Density of states near the Fermi level and Fermi velocity for a set of crystals of space group P3m1

For this part of the work we calculated the density of states near the Fermi level and Fermi velocity of 8 crystals of space group P3m1, using PBEsol as implemented in VASP, and the results are collected in the table below. Before these calculations, the crystal structures had been relaxed with PBE. We list the mean atomic mass only for reference, since it follows from the chemical formula and not from the calculations.

```
crystal,DOS within 0.2 eV of the Fermi level (states/eV per atom),mean Fermi velocity (×10⁵ m/s),mean atomic mass (u)
PdPtSbI,0.4,5.22,137.54
TaWC,0.3,6.58,125.60
VWC,0.5,4.89,82.26
CoNiRu,1.5,2.87,72.90
FeCuSe2,1.1,1.92,69.33
GeSn2C,0.2,3.92,80.52
TaNbN2,0.3,3.27,75.47
NbWC,0.4,6.23,96.25
```

On the whole, crystals with a higher Fermi velocity also tend to have a higher mean atomic mass, although the trend is not without exceptions. The comparison between TaWC and PdPtSbI runs the other way. Although the Fermi velocity of TaWC is higher, at 6.58 ×10⁵ m/s against 5.22 ×10⁵ m/s, its mean atomic mass is lower, at 125.60 u against 137.54 u. The highest Fermi velocity in the table belongs to TaWC (6.58 ×10⁵ m/s), and the lowest to FeCuSe2 (1.92 ×10⁵ m/s). The values VWC 4.89 ×10⁵ m/s, NbWC 6.23 ×10⁵ m/s, TaWC 6.58 ×10⁵ m/s show the Fermi velocity rising with every step down the group of the one element that changes. The mean Fermi velocity of the 3 crystals that contain tungsten is 5.90 ×10⁵ m/s. The crystals that remain have a mean Fermi velocity of 3.44 ×10⁵ m/s.